# Formation energy, elastic constant C33 and maximum zone-centre phonon frequency without LO shift of crystals that contain lead

This table records the formation energy, elastic constant C33 and maximum zone-centre phonon frequency without LO shift obtained for 9 crystals that contain lead. All values were calculated with MACE-MPA-0+D3(BJ) in MACE.

| crystal | structure | formation energy (eV/atom) | C33 (GPa) | max. phonon at Γ, no LO shift (cm⁻¹) |
|---|---|---|---|---|
| Hg2PbI6 | R3m | -0.692 | 20 | 133.5 |
| CsRbPb2Cl6 | P4/mmm | -1.692 | 51 | 267.6 |
| CdPbO2 | P4mm | -1.058 | 23 | 453.1 |
| CdPb3O4 | P4mm | -1.158 | 24 | 492.9 |
| Pb2CO2 | I-4m2 | 0.122 | 117 | 512.2 |
| SnPbBi2O6 | R3 | -1.498 | 70 | 519.0 |
| Sr2HfPbO6 | P4/m | -2.783 | 304 | 697.1 |
| LaTaPb2O6 | R-3 | -2.530 | 179 | 730.9 |
| Zr2SiPbO8 | I-4 | -2.756 | 286 | 767.4 |

- Of all entries, the elastic constant C33 of Sr2HfPbO6 was highest (304 GPa), and that of Hg2PbI6 was lowest (20 GPa).
- As a tendency, the maximum zone-centre phonon frequency without LO shift was higher for crystals with a higher elastic constant C33.
- CsRbPb2Cl6 and CdPbO2 did not follow this tendency. CsRbPb2Cl6 had the higher elastic constant C33 of the two (51 GPa against 23 GPa), but its maximum zone-centre phonon frequency without LO shift of 267.6 cm⁻¹ was lower than the 453.1 cm⁻¹ of CdPbO2.